# Calculated density and volume per atom of elemental crystals

The table lists the density and volume per atom of 8 elemental crystals, all calculated with PBEsol+D4 in GPAW.

```
crystal,structure,density (g/cm³),volume per atom (Å³)
Au,Cmcm,19.21,17.03
Pb,bcc,12.01,28.65
Fe,bcc,8.58,10.81
Sn,bcc,7.84,25.14
Ge,Cmmm,6.73,17.92
Ga,Cmcm,6.01,19.26
Ti,hcp,4.82,16.50
Mg,hcp,1.80,22.39
```

Of all entries, Au shows the highest density (19.21 g/cm³), while Mg shows the lowest (1.80 g/cm³). Across the table, the volume per atom and the density appear unrelated. The density follows from two quantities, the mean atomic mass and the volume per atom. Dividing the first, in u, by the second, in Å³, and multiplying by 1.6605 yields g/cm³.